rev-vdW-DF2 calculations in Quantum ESPRESSO 7.5 supplied the mean nearest-neighbour distance and density of the 13 crystals of space group P-6m2 in the following table. Mean atomic masses were obtained from the formulae rather than computed.

```json
[
  {"crystal": "W3MoTe8", "mean nearest-neighbour distance (Å)": 2.742, "mean atomic mass (u)": 139.0, "density (g/cm³)": 9.00},
  {"crystal": "In2PBr", "mean nearest-neighbour distance (Å)": 2.729, "mean atomic mass (u)": 85.1, "density (g/cm³)": 3.92},
  {"crystal": "SnPbSeS", "mean nearest-neighbour distance (Å)": 2.714, "mean atomic mass (u)": 109.2, "density (g/cm³)": 5.08},
  {"crystal": "ZnPbSe2", "mean nearest-neighbour distance (Å)": 2.601, "mean atomic mass (u)": 107.6, "density (g/cm³)": 5.72},
  {"crystal": "TiReMo2Se8", "mean nearest-neighbour distance (Å)": 2.534, "mean atomic mass (u)": 88.1, "density (g/cm³)": 7.01},
  {"crystal": "ZrMo3S8", "mean nearest-neighbour distance (Å)": 2.451, "mean atomic mass (u)": 53.0, "density (g/cm³)": 4.65},
  {"crystal": "HfMo3S8", "mean nearest-neighbour distance (Å)": 2.446, "mean atomic mass (u)": 60.2, "density (g/cm³)": 5.31},
  {"crystal": "TiWMo2S8", "mean nearest-neighbour distance (Å)": 2.415, "mean atomic mass (u)": 56.7, "density (g/cm³)": 5.18},
  {"crystal": "TiReMo2S8", "mean nearest-neighbour distance (Å)": 2.411, "mean atomic mass (u)": 56.9, "density (g/cm³)": 5.22},
  {"crystal": "Ga4PN3", "mean nearest-neighbour distance (Å)": 1.981, "mean atomic mass (u)": 44.0, "density (g/cm³)": 4.10},
  {"crystal": "Al4PN3", "mean nearest-neighbour distance (Å)": 1.959, "mean atomic mass (u)": 22.6, "density (g/cm³)": 2.08},
  {"crystal": "Al2B2PN3", "mean nearest-neighbour distance (Å)": 1.859, "mean atomic mass (u)": 18.6, "density (g/cm³)": 2.02},
  {"crystal": "B4PN3", "mean nearest-neighbour distance (Å)": 1.577, "mean atomic mass (u)": 14.5, "density (g/cm³)": 2.24}
]
```

Sorting the table by mean nearest-neighbour distance shows the mean atomic mass increasing for the most part. An exception is In2PBr: its mean nearest-neighbour distance is larger than that of ZnPbSe2 (2.729 Å against 2.601 Å), yet its mean atomic mass is lower (85.1 u against 107.6 u).